# Work function and density of states near the Fermi level of single layers

Given below are work function and density of states near the Fermi level of 11 single layers, as calculated with PBE using VASP 6.6.1.

| crystal | work function (eV) | DOS within 0.2 eV of the Fermi level (states/eV per atom) |
|---|---|---|
| Bi3Se4 | 4.6 | 0.345 |
| Ti2SeS2 | 4.6 | 0.795 |
| Ta2V2Te4Se3S | 5.0 | 0.435 |
| ZrHfP2Br2 | 5.1 | 0.246 |
| SbTe2 | 5.1 | 0.750 |
| MoSnSe4 | 5.3 | 0.352 |
| CoSe2 | 5.4 | 0.880 |
| Mn2SeS2 | 5.5 | 0.468 |
| Zr2Sn2Te3Se5 | 5.6 | 0.203 |
| IrRuCl6 | 5.9 | 0.900 |
| HfSnSe3S | 6.1 | 0.182 |

The 3 crystals that contain tin have a mean work function of 5.7 eV, the others a mean of 5.2 eV. In this table, the work function does not follow the density of states near the Fermi level in any clear way.